## Change in volume per atom and distance to the site's neighbours in a set of point defects in crystals that contain cobalt

Below are the change in volume per atom and distance to the site's neighbours of 15 point defects in crystals that contain cobalt. We calculated them with PET-OMat-S, using UPET 0.3.1.

| crystal | crystal structure | defect | change in volume (%) | mean distance to neighbours (Å) |
|---|---|---|---|---|
| Co3Ir | P-6m2 | 25% Mn | -2.8 | 2.582 |
| Ga2CoO4 | spinel | Al-doped, cell of 28 atoms | -1.2 | 1.836 |
| Zr4Co7Ge6 | Im-3m | Ta-doped, cell of 34 atoms | -0.8 | 2.767 |
| Mn2CoNiP2 | P2_1/m | 12.5% Fe | -0.4 | 2.629 |
| Co3Mo | P6_3/mmc | 25% W | 0.2 | 2.544 |
| Fe3CoB2 | Fmm2 | 8.33% Mn, +1.6% biaxial strain in the (010) plane | 0.2 | 2.482 |
| Co5Cu | Pmn2_1 | 5% Fe | 0.3 | 2.504 |
| Co2Ni9Pt | P4/mmm | 5.56% Cu | 0.4 | 2.504 |
| AlCoCuRu | I-4m2 | Ga-doped, cell of 32 atoms | 0.6 | 2.639 |
| Zn2Co3 | P3m1 | 5.56% Al | 0.8 | 2.591 |
| YCo5 | P6/mmm | 10% Fe | 0.8 | 2.433 |
| Ba2CoO4 | Pnma | Pt-doped, cell of 28 atoms | 2.2 | 1.934 |
| Mn2Co3Ni3 | P-4m2 | 16.7% Zn | 2.4 | 2.555 |
| CoP3 | Im-3 | 4.17% Te | 2.5 | 2.446 |
| Al7Co4Cu3 | P3m1 | 16.7% Cd | 3.4 | 2.932 |

Of all the crystals here, Al7Co4Cu3 with 16.7% Cd has the largest change in volume per atom: 3.4 %. At the other end sits Co3Ir with 25% Mn, with -2.8 %. These crystals show no clear relation between change in volume per atom and distance to the site's neighbours.